Here are 8 crystals that contain silicon. For each one the table gives the volume per atom, minimum direct gap, formation energy and density. These are calculated values, from PBEsol runs in Quantum ESPRESSO.

```json
[
  {"crystal": "ZnSiS3 (Cc)", "volume per atom (Å³)": 20.29, "minimum direct gap (eV)": 2.47, "formation energy (eV/atom)": -0.6755, "density (g/cm³)": 3.10},
  {"crystal": "SiGeO4 (C222_1)", "volume per atom (Å³)": 14.55, "minimum direct gap (eV)": 4.37, "formation energy (eV/atom)": -2.2595, "density (g/cm³)": 3.13},
  {"crystal": "Li4Zr2SiGeO10 (P-4m2)", "volume per atom (Å³)": 11.16, "minimum direct gap (eV)": 4.67, "formation energy (eV/atom)": -2.6496, "density (g/cm³)": 3.89},
  {"crystal": "Cs2SiI3Cl3 (R3m)", "volume per atom (Å³)": 36.35, "minimum direct gap (eV)": 1.06, "formation energy (eV/atom)": -1.3385, "density (g/cm³)": 3.96},
  {"crystal": "Mg3ZnSi2O8 (R-3m)", "volume per atom (Å³)": 9.50, "minimum direct gap (eV)": 3.67, "formation energy (eV/atom)": -2.6443, "density (g/cm³)": 4.03},
  {"crystal": "MgSiAs2O8 (Amm2)", "volume per atom (Å³)": 11.27, "minimum direct gap (eV)": 2.34, "formation energy (eV/atom)": -1.7061, "density (g/cm³)": 4.06},
  {"crystal": "Y3Si6N11 (P4bm)", "volume per atom (Å³)": 11.85, "minimum direct gap (eV)": 3.05, "formation energy (eV/atom)": -1.4796, "density (g/cm³)": 4.13},
  {"crystal": "SiPbO4 (I-4)", "volume per atom (Å³)": 18.02, "minimum direct gap (eV)": 2.30, "formation energy (eV/atom)": -1.6488, "density (g/cm³)": 4.60}
]
```

The largest volume per atom belongs to Cs2SiI3Cl3, with 36.35 Å³. The smallest volume per atom belongs to Mg3ZnSi2O8, with 9.50 Å³. Compare the formation energy with the volume per atom. In most cases the crystal whose formation energy is higher also has the larger volume per atom. ZnSiS3 is an exception. Its formation energy is higher than that of Cs2SiI3Cl3 (−0.6755 eV/atom against −1.3385 eV/atom). Yet its volume per atom is smaller: 20.29 Å³ against 36.35 Å³. The mean volume per atom is 12.90 Å³ for the 5 crystals that contain oxygen, and 22.83 Å³ for the rest.